Maximum atomic spin moment and density of states near the Fermi level for a set of crystals that contain vanadium

The table below lists the maximum atomic spin moment and density of states near the Fermi level of 10 crystals that contain vanadium, all calculated with LDA in Quantum ESPRESSO 7.5. Structural relaxation had already been done with PBE+D3(BJ), and the calculations use those structures.

```json
[
  {"crystal": "VAsBr", "structure": "P3m1", "max. spin moment of an atom (μB)": 0.00, "DOS within 0.2 eV of the Fermi level (states/eV per atom)": 1.024},
  {"crystal": "TiVS4", "structure": "P-3m1", "max. spin moment of an atom (μB)": 0.00, "DOS within 0.2 eV of the Fermi level (states/eV per atom)": 0.591},
  {"crystal": "VSe2", "structure": "CdI2 type", "max. spin moment of an atom (μB)": 0.00, "DOS within 0.2 eV of the Fermi level (states/eV per atom)": 0.798},
  {"crystal": "VS2", "structure": "P6_3/mmc", "max. spin moment of an atom (μB)": 0.00, "DOS within 0.2 eV of the Fermi level (states/eV per atom)": 0.966},
  {"crystal": "VTe2", "structure": "CdI2 type", "max. spin moment of an atom (μB)": 0.01, "DOS within 0.2 eV of the Fermi level (states/eV per atom)": 0.895},
  {"crystal": "VWSe2S2", "structure": "P-6m2", "max. spin moment of an atom (μB)": 0.19, "DOS within 0.2 eV of the Fermi level (states/eV per atom)": 0.505},
  {"crystal": "VSbS4", "structure": "P-6m2", "max. spin moment of an atom (μB)": 0.35, "DOS within 0.2 eV of the Fermi level (states/eV per atom)": 0.716},
  {"crystal": "V2Te3Se", "structure": "P3m1", "max. spin moment of an atom (μB)": 0.49, "DOS within 0.2 eV of the Fermi level (states/eV per atom)": 0.908},
  {"crystal": "V2AsPS6", "structure": "Cm", "max. spin moment of an atom (μB)": 1.54, "DOS within 0.2 eV of the Fermi level (states/eV per atom)": 0.582},
  {"crystal": "VCl3", "structure": "R-3", "max. spin moment of an atom (μB)": 1.68, "DOS within 0.2 eV of the Fermi level (states/eV per atom)": 0.966}
]
```

Judging from these values, density of states near the Fermi level and maximum atomic spin moment are not related in any evident manner. For TiVS4, the density of states near the Fermi level is 0.591 states/eV per atom and the maximum atomic spin moment is 0.00 μB. For V2AsPS6, the density of states near the Fermi level is nearly the same at 0.582 states/eV per atom, while the maximum atomic spin moment is clearly different at 1.54 μB.